**Point defects in crystals that contain aluminium: change in volume per atom, substitution energy and distance to the site's neighbours**

For 13 point defects in crystals that contain aluminium, the change in volume per atom, substitution energy and distance to the site's neighbours were calculated with SevenNet-0, using SevenNet. The results are given in the following table.

```
crystal     crystal structure                                                                defect  change in volume (%)  substitution energy (eV)  mean distance to neighbours (Å)
Al3Ga2AsP4                R3m                                            Pb-doped, cell of 30 atoms                 3.152                       2.2                             2.68
Al3NiPt                  P3m1                                            Ga-doped, cell of 30 atoms                 2.488                       1.4                             2.79
CrAl2Fe                P4/mmm                                            Mo-doped, cell of 32 atoms                 1.480                      -0.2                             2.79
AlGaB2N4                 P3m1                                             C-doped, cell of 32 atoms                 0.881                       3.0                             1.60
ScAlO3                    R32                                            Ga-doped, cell of 40 atoms                 0.842                       2.8                             2.04
VAlC2                    P3m1     W-doped, +2% biaxial strain in the (0001) plane, cell of 32 atoms                 0.774                       0.4                             2.06
ScAl5N6                    Cm                                             C-doped, cell of 36 atoms                 0.725                       3.4                             1.97
Cs3AlF6                 Fm-3m                                             O-doped, cell of 40 atoms                 0.388                       4.0                             1.90
Al3Pt2                  P-3m1  Ga-doped, −0.8% biaxial strain in the (0001) plane, cell of 45 atoms                 0.246                       0.5                             2.84
Al4CuPt                  R-3m                                            Ga-doped, cell of 24 atoms                 0.188                       0.2                             2.78
Al                     I4/mmm                                            Au-doped, cell of 36 atoms                -0.112                      -0.6                             2.86
LaAlO3                   R-3c                                            Ca-doped, cell of 40 atoms                -0.429                       2.9                             2.72
Al4SbAs3                 Pmm2                                            Se-doped, cell of 32 atoms                -1.661                      -1.0                             2.52
```

The data indicate that a smaller distance to the site's neighbours is usually found alongside a higher substitution energy. One departure from this concerns Ga-doped Al3Pt2 and Se-doped Al4SbAs3. Although the substitution energy of Ga-doped Al3Pt2 is higher, at 0.5 eV against -1.0 eV, its distance to the site's neighbours is larger, at 2.84 Å against 2.52 Å. The substitution energy ranges from -1.0 eV for Se-doped Al4SbAs3 to 4.0 eV for O-doped Cs3AlF6. Energies are stated for neutral defects, where atoms are exchanged with the pure elements.